Below are 8 crystals with the antifluorite structure. Their transverse speed of sound, shear modulus and elastic constant C44 were calculated using PBEsol as implemented in VASP 6.6.1.

| crystal | transverse speed of sound (km/s) | shear modulus (GPa) | C44 (GPa) |
|---|---|---|---|
| Ga2Pd | 1.5 | 18.62 | 24.1 |
| Ga2Pt | 1.5 | 22.80 | 29.1 |
| Rh2Sb | 2.4 | 56.92 | 52.2 |
| Al2Pd | 2.7 | 36.70 | 40.5 |
| In2Pd | 1.8 | 27.47 | 28.9 |
| Cu2Ge | 1.6 | 20.45 | 29.2 |
| Al2Cu | 3.8 | 58.93 | 65.4 |
| Rb2Te | 1.3 | 5.68 | 5.3 |

Of these crystals, Al2Cu has the highest elastic constant C44, at 65.4 GPa, whilst Rb2Te has the lowest elastic constant C44, at 5.3 GPa. The elastic constant C44 generally follows the shear modulus: where one is higher, the other is usually higher. Not every pair fits. In2Pd has a shear modulus of 27.47 GPa and Cu2Ge one of 20.45 GPa, yet the elastic constant C44 of In2Pd (28.9 GPa) is lower than that of Cu2Ge (29.2 GPa).